### Crystals of four elements compared by lattice thermal conductivity at 300 K and transverse speed of sound

The 7 crystals of four elements in the table below are compared by their lattice thermal conductivity at 300 K and transverse speed of sound. Every entry is a calculated value, obtained with PBEsol as implemented in the unnamed code.

| crystal | structure | lattice thermal conductivity at 300 K (W/(m K)) | transverse speed of sound (km/s) |
|---|---|---|---|
| Al3In2As2P3 | R3m | 19 | 3.047 |
| Ga7Sb2As2P3 | R3m | 15 | 2.864 |
| Mg3ZnSi2O8 | R-3m | 13 | 5.164 |
| MgZn3Te2Se2 | P3m1 | 6 | 2.011 |
| AlIn2BiAs2 | Cm | 6 | 2.016 |
| Mg2Zn2CdTe5 | I-4m2 | 5 | 1.785 |
| Cu2HgGeTe4 | I-42m | 3 | 1.771 |

The highest transverse speed of sound in the table belongs to Mg3ZnSi2O8 (5.164 km/s), the lowest to Cu2HgGeTe4 (1.771 km/s). There is a general tendency for the transverse speed of sound to be higher where the lattice thermal conductivity at 300 K is higher. The trend fails for Al3In2As2P3 against Mg3ZnSi2O8: Al3In2As2P3 leads in lattice thermal conductivity at 300 K (19 W/(m K) against 13 W/(m K)), but its transverse speed of sound is lower (3.047 km/s against 5.164 km/s). For the 3 members of the table that contain tellurium, the mean transverse speed of sound comes to 1.856 km/s. The other crystals reach a mean of 3.273 km/s.